We calculated the band gap, density and mean nearest-neighbour distance for 10 crystals of three elements using PW91 in GPAW, and the results are gathered in the table. The mean atomic mass in the table is taken from the formula, not from the calculations.

| crystal | structure | band gap (eV) | mean atomic mass (u) | density (g/cm³) | mean nearest-neighbour distance (Å) |
|---|---|---|---|---|---|
| Nb6GaSb | Pm-3 | 0.000 | 93.6 | 8.66 | 2.69 |
| SiGe2Sn | P-4m2 | 0.000 | 73.0 | 4.73 | 2.52 |
| TiSiGe | Fdd2 | 0.000 | 49.5 | 5.41 | 2.59 |
| K2PdF4 | I4/mmm | 0.000 | 37.2 | 3.47 | 2.27 |
| GaAlP2 | R3m | 1.625 | 39.7 | 3.13 | 2.39 |
| AgBiSe2 | P4/mmm | 0.000 | 118.7 | 7.78 | 2.88 |
| KAlO2 | Fd-3m | 2.947 | 24.5 | 2.46 | 2.15 |
| HfTiC2 | P4/mmm | 0.000 | 62.6 | 9.03 | 2.25 |
| LiAsSe2 | Cc | 0.639 | 60.0 | 4.44 | 2.49 |
| Ga4As3P | P3m1 | 0.365 | 66.8 | 4.78 | 2.46 |

- Of all entries, AgBiSe2 has the largest mean nearest-neighbour distance (2.88 Å) and KAlO2 has the smallest mean nearest-neighbour distance (2.15 Å).
- Crystals with a larger mean nearest-neighbour distance tend to have a higher mean atomic mass as well, though the trend has exceptions.
- A case that breaks the pattern is TiSiGe. Its mean nearest-neighbour distance of 2.59 Å is larger than the 2.46 Å of Ga4As3P, and yet its mean atomic mass, at 49.5 u, is lower than the 66.8 u of Ga4As3P.
- Likewise, GaAlP2 has a larger mean nearest-neighbour distance than HfTiC2 (2.39 Å and 2.25 Å), while its mean atomic mass of 39.7 u is lower than the 62.6 u found for HfTiC2.